**Notes on point defects in crystals that contain nitrogen: defect formation energy and maximum shift of a host atom**

Below you find the defect formation energy and maximum shift of a host atom for 11 point defects in crystals that contain nitrogen. The numbers are calculated values. We used PET-MAD-S 1.6 in UPET.

| crystal | crystal structure | defect | defect formation energy (eV) | max. shift of a host atom (Å) |
|---|---|---|---|---|
| Zr3HfCN3 | Pmmm | N-on-C antisite, cell of 32 atoms | −1.5 | 0.02 |
| NbMoCN | P3m1 | N-on-C antisite, cell of 36 atoms | −0.8 | 0.03 |
| TaNb4N5 | P-6m2 | Nb-on-Ta antisite, cell of 40 atoms | 0.0 | 0.02 |
| HfTi3N4 | Cmmm | Hf-on-Ti antisite (site 1 of 2), cell of 32 atoms | 0.2 | 0.04 |
| Zr2NbMoN4 | Pmm2 | Nb vacancy, cell of 31 atoms | 0.5 | 0.15 |
| Nb2CN | R-3m | N vacancy, cell of 27 atoms | 1.4 | 0.06 |
| Zr3HfN4 | C2/m | Hf vacancy, cell of 31 atoms | 2.4 | 0.16 |
| Ti2SnCN2 | P3m1 | N vacancy (next to 6 Ti), cell of 23 atoms | 3.7 | 0.08 |
| TiWN2 | Cm | Ti vacancy (site 1 of 2), cell of 23 atoms | 3.7 | 0.16 |
| Hf4CN2 | I4/mmm | Hf vacancy (5-fold site), cell of 34 atoms | 3.9 | 0.12 |
| Ti3AlN4 | P3m1 | N vacancy (site 3 of 4), cell of 31 atoms | 4.8 | 0.16 |

Of all crystals here, the N vacancy in Ti3AlN4 has the highest defect formation energy: 4.8 eV. The N-on-C antisite in Zr3HfCN3 has the lowest defect formation energy: −1.5 eV. In most cases a larger maximum shift of a host atom goes with a higher defect formation energy.

Take the Hf vacancy in Zr3HfN4 and the Hf vacancy in Hf4CN2. The maximum shift of a host atom of the Hf vacancy in Zr3HfN4 is larger, 0.16 Å against 0.12 Å. But its defect formation energy is lower, 2.4 eV against 3.9 eV. The mean defect formation energy is 3.1 eV for the 4 crystals that contain titanium. It is 0.8 eV for all the others. Each defect is neutral. Its energy is counted for atoms exchanged with the pure elements.